The table below gives the band gaps of 9 crystals of three elements, calculated with MS2 in VASP 6.6.1. Before these calculations, the crystal structures were relaxed with rev-vdW-DF2. The mean atomic mass is not a calculated result but follows from the formula.

```
crystal    structure  band gap (eV)  mean atomic mass (u)
InPbTe          R-3m          0.000                149.87
Re4Te7S         P3m1          0.000                139.17
ReMoSe4        P-6m2          0.000                 99.67
NbReTe4        P-6m2          0.000                131.59
PtSnSe4         P2/c          0.177                104.95
GeBi4Te7       P-3m1          0.473                150.15
WMoSe4         P-6m2          1.008                 99.28
W2SeS3          P2/m          1.032                 90.47
Cr2Br3Cl3         R3          2.566                 56.26
```

The mean atomic masses and band gaps broadly run in opposite directions: crystals with a higher mean atomic mass mostly show a smaller band gap. The tendency does not hold for GeBi4Te7 and ReMoSe4. Here the crystal with the higher mean atomic mass, GeBi4Te7 (150.15 u against 99.67 u), has the larger band gap (0.473 eV against 0.000 eV). The mean band gap is 0.000 eV for the 3 crystals that contain rhenium and 0.876 eV for the remainder.